The calculated elastic constant C33 and volume per atom of a set of crystals that contain phosphorus

Using PET-OMAD-S in UPET, we calculated the elastic constant C33 and volume per atom of 10 crystals that contain phosphorus, and the results are collected in the table below.

| crystal | structure | C33 (GPa) | volume per atom (Å³) |
|---|---|---|---|
| Al4SbPS3 | P-6m2 | 113.60 | 20.384 |
| Al2GaInP4 | P-42m | 109.08 | 21.510 |
| Ga3InAsP3 | P3m1 | 150.30 | 22.058 |
| CaMg2PN | P4/mmm | 171.63 | 16.355 |
| Li2TaPO6 | P4/m | 456.13 | 9.489 |
| CaRu2P2 | I4/mmm | 114.44 | 15.623 |
| Na3PSe4 | P-42_1c | 38.42 | 23.665 |
| In3SbP2 | P3m1 | 106.07 | 28.220 |
| Al3PN2 | P3m1 | 317.45 | 13.243 |
| TaAgP2 | R-3m | 208.38 | 16.393 |

Of all the crystals here, In3SbP2 has the largest volume per atom, at 28.220 Å³, and Li2TaPO6 the smallest volume per atom, at 9.489 Å³. As a loose trend, the volume per atom is smaller in those crystals whose elastic constant C33 is higher.

The trend is not without exceptions. The elastic constant C33 of Ga3InAsP3 is higher than that of Al4SbPS3, 150.30 GPa compared with 113.60 GPa, but the volume per atom of Ga3InAsP3 is larger: 22.058 Å³ against 20.384 Å³. Among the 3 crystals that contain indium, the mean volume per atom comes to 23.929 Å³, whereas the other crystals average 16.450 Å³.